# Computed density and volume per atom for crystals that contain bromine

We calculated the density and volume per atom of 12 crystals that contain bromine with PET-OMat-S+D3(BJ), running the calculations in UPET 0.3.1. The table gathers the results. The mean atomic mass is listed for convenience. It is taken from the formula, not from the calculations.

| crystal | structure | mean atomic mass (u) | density (g/cm³) | volume per atom (Å³) |
|---|---|---|---|---|
| LuBi2BrO4 | P4/mmm | 92.10 | 9.10 | 16.8 |
| BiBr3 | C2/m | 112.17 | 5.26 | 35.4 |
| Zr2I3Br3 | Pm | 100.36 | 4.96 | 33.6 |
| TeBr | C2/m | 103.75 | 5.35 | 32.2 |
| NiBrCl | R3m | 58.02 | 4.58 | 21.0 |
| TiBrN | Pmmn | 47.26 | 4.35 | 18.0 |
| CsCaBrCl2 | P4/mmm | 64.76 | 3.24 | 33.2 |
| Cs2SnPbBr6 | P4/mmm | 107.12 | 4.38 | 40.6 |
| Mg2Zn2Br3Cl5 | P1 | 49.69 | 3.53 | 23.4 |
| Rb2SI3Br3 | R3m | 91.49 | 4.33 | 35.1 |
| Li2BrCl | P4/mmm | 32.31 | 3.03 | 17.7 |
| PBr3 | P6_3 | 67.67 | 3.38 | 33.2 |

A crystal with a larger volume per atom will, more often than not, also have a higher mean atomic mass. Mg2Zn2Br3Cl5 and LuBi2BrO4 run against this tendency. Mg2Zn2Br3Cl5 has the larger volume per atom of the two (23.4 Å³ and 16.8 Å³), while its mean atomic mass is lower (49.69 u and 92.10 u). A second case worth looking at involves Rb2SI3Br3 and TeBr. Here Rb2SI3Br3 has the larger volume per atom, with 35.1 Å³ against 32.2 Å³ for TeBr. Its mean atomic mass, however, is lower, at 91.49 u compared with 103.75 u for TeBr.